This entry collects 10 crystals of space group Pm. For each one, the mean nearest-neighbour distance and effective electron mass were calculated with PBEsol, and the runs were done in the unnamed plane-wave code.

```
crystal      mean nearest-neighbour distance (Å)  electron mass (mₑ)
Si3CN4                                    1.6341                0.51
ZrHfSi3GeN8                               1.8076                1.02
Al4SnPbO8                                 1.8277                0.85
La2LuAlO6                                 2.0214                0.56
HfSn2N4                                   2.0392                0.22
CaCdBi4O12                                2.1235                0.56
BaCaHf2O6                                 2.1447                0.56
Ag6MoGeS8                                 2.3127                0.96
BaPbIClF2                                 2.7631                0.81
Mg3CdTe4                                  2.7891                0.15
```

The mean nearest-neighbour distance spans a range from 1.6341 Å for Si3CN4 up to 2.7891 Å for Mg3CdTe4, which mark the smallest and largest values in the set. Knowing the mean nearest-neighbour distance of a crystal here tells you little about its effective electron mass, because the two do not track each other in any clear way. The mean nearest-neighbour distance barely separates BaPbIClF2 from Mg3CdTe4, 2.7631 Å against 2.7891 Å, while the effective electron mass does: 0.81 mₑ for BaPbIClF2 and 0.15 mₑ for Mg3CdTe4.

These results do not show that every listed crystal can be made. Several may exist only on paper.